Gap between filled and empty levels and substitution energy for sulfur-doped crystals that contain tellurium: calculated values

For 6 sulfur-doped crystals that contain tellurium, we calculated gap between filled and empty levels and substitution energy with rVV10 as implemented in the unnamed plane-wave code, and the results are collected below.

```
crystal     crystal structure                     defect  gap between filled and empty levels (eV)  substitution energy (eV)
WMo2Te4Se2               P3m1  S-doped, cell of 63 atoms                                      0.61                     -1.23
WMoTe2Se2                P3m1  S-doped, cell of 36 atoms                                      0.47                     -0.54
Sb2Te2Se                 R-3m  S-doped, cell of 65 atoms                                      0.10                     -0.14
Bi3SbTe5Se                R3m  S-doped, cell of 40 atoms                                      0.23                     -0.08
As2Te3                   C2/m  S-doped, cell of 30 atoms                                      0.00                      0.60
SbAs3Te6               P2_1/m  S-doped, cell of 40 atoms                                      0.00                      0.96
```

For most of these crystals, a larger gap between filled and empty levels goes along with a lower substitution energy. The tendency does not hold for S-doped Bi3SbTe5Se compared with S-doped Sb2Te2Se. Although the gap between filled and empty levels of S-doped Bi3SbTe5Se is larger, at 0.23 eV against 0.10 eV, its substitution energy of -0.08 eV is higher than the -0.14 eV of S-doped Sb2Te2Se. The substitution energy runs from -1.23 eV for S-doped WMo2Te4Se2 up to 0.96 eV for S-doped SbAs3Te6.

All defects here are neutral. Their energies refer to atoms exchanged with the pure elements.